We calculated the band gaps of 13 crystals of three elements with HSE06@PBE in GPAW 26.7.0. The results are collected in the table below. All structures had first been relaxed with PBE. The properties were then calculated with another method. The mean atomic mass in the table is not a result of the calculations. It follows directly from the chemical formula.

```
crystal              mean atomic mass (u)  band gap (eV)
Sr3GeSe (P3m1)                      82.89          0.695
HgAl2Se4 (spinel)                   81.49          1.247
In2CdS4 (spinel)                    67.18          1.907
Zr3HfS8 (P-4m2)                     59.05          1.939
AlGa4P5 (Cm)                        46.07          2.301
Ga4SeS5 (P1)                        51.82          2.339
Li6Hf2S7 (C2/c)                     41.54          2.958
Ta2Pb2O7 (Fd-3m)                    80.75          3.058
SnCO4 (I-4)                         32.45          4.342
ZnBe5O6 (Cm)                        17.20          6.000
CaHF (half-Heusler)                 20.03          6.214
GaPO4 (P3_121)                      27.45          6.306
Li3PO4 (Pnma)                       14.47          7.582
```

Of all crystals in the table, Li3PO4 has the largest band gap and Sr3GeSe the smallest. As a rule of thumb for this table, the higher the mean atomic mass, the smaller the band gap. Not every pair of crystals follows it. Compare Ta2Pb2O7 and AlGa4P5. Ta2Pb2O7 has the higher mean atomic mass, 80.75 u against 46.07 u. Its band gap, however, is larger: 3.058 eV against 2.301 eV. For the 5 crystals that contain oxygen, the mean band gap is 5.458 eV, compared with 2.450 eV for the others.